Maximum atomic spin moment and defect formation energy across sulfur vacancies

For 9 sulfur vacancies we have calculated the maximum atomic spin moment and defect formation energy with PBE+D3(BJ), using VASP, and the results are collected in the following table.

```json
[
  {"crystal": "WMoTeS3", "crystal structure": "P3m1", "defect": "S vacancy (site 5 of 6), cell of 35 atoms", "max. spin moment of an atom (μB)": 0.02, "defect formation energy (eV)": 3.488},
  {"crystal": "TiSnS4", "crystal structure": "P-3m1", "defect": "S vacancy (next to 3 Ti), cell of 23 atoms", "max. spin moment of an atom (μB)": 0.49, "defect formation energy (eV)": 2.573},
  {"crystal": "VMoSe2S2", "crystal structure": "P3m1", "defect": "S vacancy (next to 3 Mo), cell of 23 atoms", "max. spin moment of an atom (μB)": 0.76, "defect formation energy (eV)": 3.500},
  {"crystal": "TaFeS4", "crystal structure": "P-6m2", "defect": "S vacancy (next to 3 Ta), cell of 23 atoms", "max. spin moment of an atom (μB)": 1.47, "defect formation energy (eV)": 3.149},
  {"crystal": "VWS4", "crystal structure": "P-6m2", "defect": "S vacancy (next to 3 V), cell of 23 atoms", "max. spin moment of an atom (μB)": 0.00, "defect formation energy (eV)": 2.052},
  {"crystal": "TiSnSeS3", "crystal structure": "P3m1", "defect": "S vacancy (site 3 of 3), cell of 23 atoms", "max. spin moment of an atom (μB)": 0.49, "defect formation energy (eV)": 2.459},
  {"crystal": "TiMoTeS3", "crystal structure": "P3m1", "defect": "S vacancy (site 1 of 3), cell of 23 atoms", "max. spin moment of an atom (μB)": 0.00, "defect formation energy (eV)": 1.785},
  {"crystal": "V2TeSeS2", "crystal structure": "P3m1", "defect": "S vacancy (site 3 of 4), cell of 35 atoms", "max. spin moment of an atom (μB)": 0.83, "defect formation energy (eV)": 1.896},
  {"crystal": "W2TeS3", "crystal structure": "P3m1", "defect": "S vacancy (site 3 of 3), cell of 23 atoms", "max. spin moment of an atom (μB)": 0.02, "defect formation energy (eV)": 3.799}
]
```

Setting the defect formation energy beside the maximum atomic spin moment, we see no recognizable trend in the values of this table. Here the defects are neutral, and any atoms added or removed are exchanged with the pure elements when computing their energies.